# Results for films with (001) faces: ionisation energy, electron affinity and band gap

Listed below are 6 films with (001) faces with their ionisation energy, electron affinity and band gap. All values were calculated with LDA in CP2K. The calculations were done on structures that had previously been relaxed with PBE.

| crystal | crystal structure | film | ionisation energy (eV) | electron affinity (eV) | band gap (eV) |
|---|---|---|---|---|---|
| CaZnF4(001) | I4_1/a | 11.2 Å | 8.7 | 4.0 | 4.7 |
| Si2Ge(001) | C2/m | 22.5 Å, H-capped | 4.2 | 3.6 | 0.5 |
| Si(001) | Ia-3 | 6.7 Å, H-capped | 4.3 | 3.6 | 0.7 |
| TiO2(001) | C2/m | 19.0 Å | 7.3 | 4.9 | 2.4 |
| MgTi2O5(001) | Cmcm | 10.1 Å | 6.4 | 4.4 | 2.0 |
| ZrO2(001) | I4_1/amd | 10.8 Å | 6.3 | 3.3 | 3.0 |

The band gap and the ionisation energy broadly rise together: the crystals with a larger band gap mostly have a higher ionisation energy. An exception is seen with ZrO2(001) and TiO2(001): ZrO2(001) has the larger band gap (3.0 eV against 2.4 eV), yet its ionisation energy (6.3 eV) is lower than that of TiO2(001) (7.3 eV). Of all crystals listed, CaZnF4(001) has the largest band gap, at 4.7 eV, and Si2Ge(001) the smallest, at 0.5 eV.